The table lists formation energy, band gap, density and mean nearest-neighbour distance for 9 crystals that contain nitrogen, all computed with PBE in CP2K.

| crystal | structure | formation energy (eV/atom) | band gap (eV) | density (g/cm³) | mean nearest-neighbour distance (Å) |
|---|---|---|---|---|---|
| TaNO | P2_1/c | -2.021 | 1.97 | 10.91 | 2.0228 |
| TiSiN2O | Cm | -1.699 | 2.04 | 3.01 | 1.7310 |
| HfTi2TaN4 | P3m1 | -1.597 | 0.00 | 10.21 | 2.1712 |
| Hf2CN | R3m | -1.079 | 0.00 | 10.46 | 2.1340 |
| Al2InN3 | I-4m2 | -0.866 | 1.68 | 4.74 | 1.9623 |
| Al2PN | Pmc2_1 | -0.845 | 0.59 | 2.74 | 2.0375 |
| ScGaInN3 | Pm | -0.634 | 0.97 | 5.27 | 2.0494 |
| AlW2N | P6_3/mmc | -0.056 | 0.00 | 13.18 | 2.3359 |
| GeSnN2 | R-3m | 0.631 | 0.00 | 6.73 | 2.3406 |

Where the mean nearest-neighbour distance is larger, the band gap is mostly smaller. One exception is TaNO. Its mean nearest-neighbour distance is larger than that of Al2InN3 (2.0228 Å vs 1.9623 Å), but its band gap is larger (1.97 eV vs 1.68 eV).